This section reports calculated values of the shear modulus, longitudinal speed of sound and Debye temperature for 11 crystals that contain nitrogen. All calculations were carried out in UPET at the PET-OMAD-S level.

```
crystal      structure  shear modulus (GPa)  longitudinal speed of sound (km/s)  elastic Debye temperature (K)
Al4Ga4Sb6PN      I-42m                   29                                 4.5                            278
Al2Ga2SbN3          Pm                   34                                 5.0                            355
AlGa6As5N2          Cm                   47                                 5.1                            367
Zr4PN3           Pm-3m                  104                                 7.1                            549
Al3Ga3InN7          Cm                   93                                 7.6                            622
WMo2N3          Cmc2_1                  205                                 7.3                            646
Sc3Ga2InN6          Cm                  116                                 7.6                            654
TaNb4VN6          Amm2                  174                                 7.5                            659
HfTi3N4          Pm-3m                  154                                 7.6                            679
Y2Sc3N5         I4/mmm                  141                                 8.5                            750
NbVN2             Pmm2                  208                                 8.8                            820
```

The highest longitudinal speed of sound in the table belongs to NbVN2 (8.8 km/s), whereas the lowest longitudinal speed of sound is found for Al4Ga4Sb6PN (4.5 km/s). In general, the longitudinal speed of sound is higher where the Debye temperature is higher.

Against this tendency, TaNb4VN6 has a higher Debye temperature than Al3Ga3InN7 (659 K and 622 K) but a lower longitudinal speed of sound (7.5 km/s and 7.6 km/s). A comparison of group means shows that the 4 crystals that contain aluminium average 5.5 km/s in longitudinal speed of sound, and the others 7.8 km/s.